The table below lists lattice parameter a, density and band gap for 16 crystals with the zinc-blende structure, calculated with PW91 in SIESTA. Mean atomic mass is taken from the formula and is not an output of the calculations. Calculations with PW91 usually give band gaps below the measured ones. Volumes from PW91 tend to be slightly larger than measured ones. The densities are therefore slightly too low.

| crystal | a (Å) | density (g/cm³) | mean atomic mass (u) | band gap (eV) |
|---|---|---|---|---|
| SiC | 4.404 | 3.119 | 20.0 | 1.420 |
| MgO | 4.631 | 2.696 | 20.2 | 3.380 |
| AlP | 5.538 | 2.271 | 29.0 | 1.620 |
| VN | 4.462 | 4.857 | 32.5 | 0.000 |
| ZnS | 5.469 | 3.958 | 48.7 | 2.160 |
| AlAs | 5.759 | 3.543 | 51.0 | 1.604 |
| TiGe | 5.855 | 3.987 | 60.2 | 0.272 |
| PdSi | 5.469 | 5.462 | 67.3 | 0.000 |
| CdS | 5.896 | 4.682 | 72.2 | 1.154 |
| GaAs | 5.781 | 4.973 | 72.3 | 0.000 |
| AlSb | 6.252 | 4.043 | 74.4 | 1.292 |
| InAs | 6.201 | 5.285 | 94.9 | 0.000 |
| GeSn | 6.249 | 5.207 | 95.7 | 0.000 |
| InSb | 6.644 | 5.358 | 118.3 | 0.000 |
| TaGe | 5.849 | 8.418 | 126.8 | 0.000 |
| GePb | 6.479 | 6.834 | 139.9 | 0.000 |

The highest density in the table belongs to TaGe at 8.418 g/cm³, the lowest to AlP at 2.271 g/cm³. Density and band gap tend to move in opposite directions: where density is higher, band gap is usually smaller. ZnS and SiC do not fit this pattern. Density is higher for ZnS (3.958 g/cm³ against 3.119 g/cm³), while its band gap is larger (2.160 eV against 1.420 eV).